### Platinum vacancies: density of states near the Fermi level and defect formation energy

For 6 platinum vacancies, density of states near the Fermi level and defect formation energy were calculated with PBEsol using GPAW. The results are listed below.

| crystal | crystal structure | defect | DOS within 0.4 eV of the Fermi level (states/eV per atom) | defect formation energy (eV) |
|---|---|---|---|---|
| LaYPt4Si4 | Cmmm | Pt vacancy (site 1 of 2), cell of 29 atoms | 0.41 | 3.1 |
| FeCo6Pt | P4/mmm | Pt vacancy, cell of 31 atoms | 1.20 | 2.3 |
| HfPtSi2 | Pmn2_1 | Pt vacancy, cell of 31 atoms | 0.36 | 2.1 |
| Zr2TiPtSi4 | Pm | Pt vacancy, cell of 31 atoms | 0.51 | 1.9 |
| NiPtSi2 | P4mm | Pt vacancy, cell of 31 atoms | 0.28 | 1.8 |
| Ga3Pt5 | Cmmm | Pt vacancy (next to 6 Ga and 7 Pt), cell of 31 atoms | 0.31 | 0.1 |

In most pairs of crystals, the one with the higher defect formation energy also has the higher density of states near the Fermi level. The tendency does not hold for the Pt vacancy in LaYPt4Si4 and the Pt vacancy in FeCo6Pt. With defect formation energy values of 3.1 eV and 2.3 eV, the density of states near the Fermi level of the Pt vacancy in LaYPt4Si4 is lower: 0.41 states/eV per atom against 1.20 states/eV per atom. Only neutral defects are considered. The atoms involved are exchanged with the pure elements.